## A comparison of bulk modulus and longitudinal speed of sound across crystals that contain strontium

Listed below are the bulk modulus and longitudinal speed of sound of 10 crystals that contain strontium, each of them calculated at the SevenNet-l3i5+D3(BJ) level with SevenNet 0.13.0.

```
crystal,structure,bulk modulus (GPa),longitudinal speed of sound (km/s)
SrO,rock salt,86.27,5.70
Sr4Se3S,Pm-3m,47.89,4.27
SrMg3O4,Pm-3m,116.68,7.63
Sr2NbAlO6,P4/mmm,168.22,7.54
Sr4SeS3,Pm-3m,50.42,4.68
Ba3SrSn4O8,P1,46.06,3.58
SrHf2PbO6,Fm-3m,169.80,5.76
Sr3MgO4,Pm-3m,93.52,6.12
BaSrSO,R3m,57.23,4.55
BaSrCl2F2,Imma,46.30,4.12
```

The bulk modulus and the longitudinal speed of sound broadly move together in this set, so that crystals with a higher bulk modulus mostly show a higher longitudinal speed of sound as well. An exception can be seen in SrHf2PbO6 compared with SrMg3O4, since SrHf2PbO6 has a higher bulk modulus (169.80 GPa as opposed to 116.68 GPa) but a lower longitudinal speed of sound (5.76 km/s as opposed to 7.63 km/s).